Mean nearest-neighbour distance, formation energy and bulk modulus for a set of crystals of space group Cmmm that contain oxygen: calculated values

The following table contains 18 crystals of space group Cmmm that contain oxygen. For each, the mean nearest-neighbour distance, formation energy and bulk modulus were computed with MACE-MPA-0 in MACE 0.3.16.

```
crystal	mean nearest-neighbour distance (Å)	formation energy (eV/atom)	bulk modulus (GPa)
BiSbS2O2	2.33	-0.59	71
Mg5ZnO6	2.12	-2.60	153
Sc2TaNbO8	2.02	-3.23	180
Zr2HfSiO8	1.94	-3.25	199
Hf2Sn3O10	2.09	-2.55	183
Ge3PbO8	1.94	-1.51	172
K3TaSb2O9	2.18	-2.05	149
NbAlO4	1.96	-2.86	198
Sn3PbO8	2.10	-1.60	159
NbGaO4	2.01	-2.38	174
BaSrHf2O6	2.23	-3.52	154
TiSnO4	2.00	-2.48	187
Na6CuAuO4	2.12	-1.21	38
ZnCdO2	2.05	-1.32	101
PtRuO4	1.99	-0.89	192
NbTlO4	2.05	-1.87	131
Ge2Sn3O10	1.96	-1.78	186
Sr3NbRu2O9	2.16	-2.29	154
```

At the two ends of the range in bulk modulus are Na6CuAuO4, with 38 GPa, and Zr2HfSiO8, with 199 GPa. Crystals with a higher bulk modulus tend to have a smaller mean nearest-neighbour distance, although the relation is not strict. The tendency does not hold for BaSrHf2O6 and ZnCdO2: with 154 GPa the bulk modulus of BaSrHf2O6 is higher than the 101 GPa of ZnCdO2, while the mean nearest-neighbour distance of BaSrHf2O6, 2.23 Å, is larger than that of ZnCdO2, 2.05 Å.